This table gathers the maximum gap near the Fermi level, change in volume per atom and distance to the site's neighbours of 9 point defects in crystals that contain oxygen, all computed at the HSE06 level with the unnamed plane-wave code.

```
crystal    crystal structure                      defect  max. gap near the Fermi level (eV)  change in volume (%)  mean distance to neighbours (Å)
Sc6TeO12                 R-3   Y-doped, cell of 38 atoms                                 5.5                   1.7                            2.244
CuScO2              P6_3/mmc   S-doped, cell of 32 atoms                                 3.3                   1.9                            2.110
MgGeO3                   R-3                     4.17% S                                 4.7                   3.9                            2.254
BaGeB2O6                 R-3                    12.5% Al                                 5.9                   2.0                            1.754
Mg2BiAsO6               Cmcm   S-doped, cell of 40 atoms                                 4.1                   3.5                            2.479
Si2N2O                Cmc2_1  Sn-doped, cell of 40 atoms                                 5.6                   2.5                            1.965
MgSiO3                  Cmcm  Ge-doped, cell of 30 atoms                                 6.4                   2.1                            1.880
SrLu2O4                 Cmcm  Ca-doped, cell of 28 atoms                                 4.7                  -1.2                            2.508
TaGaO4                  P2/c                     12.5% S                                 3.0                  11.0                            2.407
```

Broadly speaking, distance to the site's neighbours and maximum gap near the Fermi level move in opposite directions in this table. The tendency does not hold everywhere. For Ca-doped SrLu2O4, the distance to the site's neighbours is 2.508 Å, above the 2.110 Å of S-doped CuScO2, but the maximum gap near the Fermi level of Ca-doped SrLu2O4, 4.7 eV, is larger than that of S-doped CuScO2, 3.3 eV. The maximum gap near the Fermi level ranges from 3.0 eV for TaGaO4 with 12.5% S to 6.4 eV for Ge-doped MgSiO3.